The following table holds calculated values. It gives the lattice parameter c, lattice parameter b, Fermi velocity and density of states near the Fermi level for 7 crystals of space group Cmcm that contain boron. The calculations used LDA in SIESTA 5.4.2.

```
crystal,c (Å),b (Å),mean Fermi velocity (×10⁵ m/s),DOS within 0.2 eV of the Fermi level (states/eV per atom)
HfB,3.1796,8.9937,4.057,0.6
TiB,3.0200,8.3623,3.757,0.5
MoB,3.0588,8.4253,5.996,0.4
WB,3.0692,8.4087,6.818,0.4
NiB,2.9460,7.2437,4.585,0.3
NbB,3.1402,8.6483,6.017,0.2
TaB,3.1272,8.5887,6.702,0.2
```

Crystals with a larger lattice parameter b mostly have a larger lattice parameter c as well. MoB and WB go against this tendency. The lattice parameter b of MoB is larger, at 8.4253 Å against 8.4087 Å. Yet its lattice parameter c is smaller, at 3.0588 Å against 3.0692 Å. No crystal in the table has a lattice parameter b above that of HfB, which is 8.9937 Å. None has a lattice parameter b below that of NiB, which is 7.2437 Å.